The following table contains calculated values of the net spin moment per atom, formation energy and degree of spin polarisation near the Fermi level for 18 crystals that contain chromium. The calculations were carried out in SIESTA with PBE.

| crystal | structure | net moment per atom (μB) | formation energy (eV/atom) | degree of spin polarisation (%) |
|---|---|---|---|---|
| MnCrB8 | C2/m | 0.06 | -0.3195 | 29 |
| CrNi4 | I4/m | 0.06 | -0.0155 | 1 |
| Nb4CrN5 | C2/m | 0.24 | -1.0943 | 11 |
| Cr3Se4 | C2/m | 1.43 | -0.5509 | 98 |
| CrW3N4 | P3m1 | 0.24 | -0.3680 | 9 |
| Cr3S4 | C2/m | 1.38 | -0.7761 | 21 |
| TiCrB | P-62m | 0.28 | -0.4652 | 45 |
| Cr3Te4 | C2/m | 1.43 | -0.1966 | 97 |
| CrMoC2 | R-3m | 0.44 | 0.0637 | 29 |
| TaCrC2 | R-3m | 0.47 | -0.2762 | 30 |
| Ti2CrNiO6 | R3 | 0.41 | -2.4266 | 61 |
| Ta3CrN4 | R-3m | 0.29 | -0.9782 | 5 |
| VCrO3 | R3 | 0.47 | -2.1538 | 20 |
| ZrTi2Cr2N5 | R3m | 0.44 | -1.4105 | 21 |
| CrCd2O4 | I4/mmm | 0.28 | -1.3387 | 90 |
| TiCrSe2 | P-3m1 | 1.00 | -0.7228 | 2 |
| CrFeNi2 | P4mm | 0.69 | 0.0328 | 6 |
| Hf2CrMoN4 | P4mm | 0.41 | -1.2006 | 9 |

In this set, the formation energy is highest for CrMoC2 and lowest for Ti2CrNiO6, with values of 0.0637 eV/atom and -2.4266 eV/atom. No clear relation between the degree of spin polarisation near the Fermi level and the formation energy is seen in this table. Averaged over the 3 crystals that contain oxygen, the formation energy is -1.9730 eV/atom, and averaged over the others, -0.5519 eV/atom. Along Cr3S4 -0.7761 eV/atom, Cr3Se4 -0.5509 eV/atom, Cr3Te4 -0.1966 eV/atom, where only one element moves down its group, each step is accompanied by a rise in the formation energy.